The following data cover 7 crystals that contain nickel. Their elastic constant C13 and elastic constant C33 were calculated with SevenNet-l3i5, using SevenNet 0.13.0. The mean atomic mass requires no calculation, being determined by the formula. The calculations do not indicate whether all the crystals can be prepared, and some have so far existed only on paper.

<table>
<tr><th>crystal</th><th>structure</th><th>C13 (GPa)</th><th>mean atomic mass (u)</th><th>C33 (GPa)</th></tr>
<tr><td>Ni6IrRuSi6Ge2</td><td>R3</td><td>127</td><td>60.0</td><td>193.90</td></tr>
<tr><td>Ba2CoNiSe4</td><td>P4mm</td><td>24</td><td>88.5</td><td>76.23</td></tr>
<tr><td>MnFeNi</td><td>P3m1</td><td>103</td><td>56.5</td><td>494.46</td></tr>
<tr><td>MnNiBi2</td><td>P-3m1</td><td>65</td><td>132.9</td><td>128.84</td></tr>
<tr><td>NiPd</td><td>P-3m1</td><td>54</td><td>82.6</td><td>150.29</td></tr>
<tr><td>NiPt4Ge5</td><td>P3m1</td><td>105</td><td>120.2</td><td>227.83</td></tr>
<tr><td>NiPtRu2Si8</td><td>R3m</td><td>155</td><td>56.7</td><td>241.30</td></tr>
</table>

There is a general tendency for a higher elastic constant C33 to be accompanied by a higher elastic constant C13. Compare MnFeNi with Ni6IrRuSi6Ge2: the elastic constant C33 is 494.46 GPa for MnFeNi and 193.90 GPa for Ni6IrRuSi6Ge2, so higher for MnFeNi, whereas the elastic constant C13 of MnFeNi, 103 GPa, is lower than that of Ni6IrRuSi6Ge2, 127 GPa. Of the crystals listed, NiPtRu2Si8 has the highest elastic constant C13 (155 GPa) and Ba2CoNiSe4 the lowest elastic constant C13 (24 GPa).